**Computed formation energy and bulk modulus for crystals that contain copper**

The formation energy and bulk modulus given here for 14 crystals that contain copper are results of PET-OMAD-S calculations run in UPET 0.3.1.

```
crystal       structure  formation energy (eV/atom)  bulk modulus (GPa)
TiCu               R-3m                      0.0726                 115
InCuAgPd           P3m1                      0.0048                 115
ZnAl4Cu            I422                     −0.0594                  90
CuAu2Sn3         Cmc2_1                     −0.1543                  83
CuPd5As2P2         Fmm2                     −0.2139                 123
YCu2Pb          Heusler                     −0.2228                  81
GaCuTeSe             Cc                     −0.3295                  59
Al3Cu3Ir2          P3m1                     −0.3417                 149
In2CuAsS2         I-4m2                     −0.3795                  64
SrZnCuGe2         I-4m2                     −0.4201                  69
Al2CuIr          P4/mmm                     −0.5695                 169
Al2CuRh          P4/mmm                     −0.6614                 153
LuCuS2             P3m1                     −1.3033                  78
LiLu4CuAg2S8         Cm                     −1.3546                  67
```

The formation energy and the bulk modulus appear unrelated across these crystals. For the 4 crystals that contain aluminium, the mean bulk modulus is 140 GPa, against 85 GPa for the rest. Among these crystals, the bulk modulus is highest for Al2CuIr (169 GPa) and lowest for GaCuTeSe (59 GPa).